# Computed mean nearest-neighbour distance and density for crystals of space group Amm2

Table 1 lists the mean nearest-neighbour distance and density of 9 crystals of space group Amm2, calculated at the r2SCAN level with VASP. Only the mean atomic mass is derived from the formula, not from the calculations.

```
crystal      mean nearest-neighbour distance (Å)  mean atomic mass (u)  density (g/cm³)
HfTiSi4                                    2.521                    56             6.16
Zr4Ta2NiGe2                                2.695                   103             9.30
Ta2W3C2N3                                  2.199                    98            15.38
Ba3SrZr2O8                                 2.236                    58             5.79
Sc2Al3GaN6                                 2.019                    27             4.66
Zr3HfSi8                                   2.565                    56             5.64
Ta2NbVN4                                   2.171                    70            11.30
HfV3Si8                                    2.460                    46             5.59
AgRu5WMo                                   2.678                   112            12.89
```

Crystals with a higher density tend to have a higher mean atomic mass as well. One departure from this trend involves HfTiSi4 and Ba3SrZr2O8: although the density of HfTiSi4 is higher (6.16 g/cm³ versus 5.79 g/cm³), its mean atomic mass, 56 u, is lower than that of Ba3SrZr2O8, 58 u.

Although its atoms are heavier, Ba3SrZr2O8 is the less dense of the two because they take up more room: 16.6 Å³ per atom against 15.2 Å³ for HfTiSi4. Since density is mean atomic mass over volume per atom, the larger volume outweighs the higher mass. The density ranges from 4.66 g/cm³ for Sc2Al3GaN6 to 15.38 g/cm³ for Ta2W3C2N3. For the 3 entries that contain tantalum, the mean density is 11.99 g/cm³, against 6.79 g/cm³ for the others.